### The effective hole mass and density of crystals that contain oxygen from calculations

Below, the table shows the effective hole mass and density of 15 crystals that contain oxygen, as we calculate them with revTPSS in VASP 6.6.1.

\begin{tabular}{lrr}
\hline
crystal & hole mass (mₑ) & density (g/cm³) \\
\hline
ZnCdSnO3 (Pmm2) & 0.9 & 5.53 \\
Ge2SnO6 (C2/c) & 2.6 & 5.01 \\
ZrTiPb2O6 (P4/mmm) & 0.4 & 8.02 \\
TiO2 (Pnma) & 3.0 & 2.59 \\
TiGe4SnO12 (C2) & 2.4 & 4.51 \\
BaZrAl2O6 (I-42m) & 1.0 & 5.83 \\
YBi2ClO4 (P4/mmm) & 1.0 & 7.58 \\
ScAuO2 (P6\_3/mmc) & 0.6 & 8.16 \\
SrCaSn2O6 (Fm-3m) & 1.0 & 5.71 \\
LuAlGa2O6 (R3) & 1.9 & 7.11 \\
BaSrZnTeO6 (F-43m) & 1.1 & 6.46 \\
ScAgO2 (P6\_3/mmc) & 1.7 & 5.50 \\
KScZr2O6 (Amm2) & 1.8 & 4.23 \\
Sr2PbO4 (I4/mmm) & 1.4 & 6.38 \\
Sr2NbBiO6 (I4/m) & 0.4 & 6.33 \\
\hline
\end{tabular}

Crystals with a higher density tend to have a smaller effective hole mass. Compared with ZnCdSnO3, LuAlGa2O6 goes against the trend. It has a higher density, 7.11 g/cm³ instead of 5.53 g/cm³, and still its effective hole mass of 1.9 mₑ is larger than the 0.9 mₑ of ZnCdSnO3. The density ranges from 2.59 g/cm³ for TiO2 up to 8.16 g/cm³ for ScAuO2.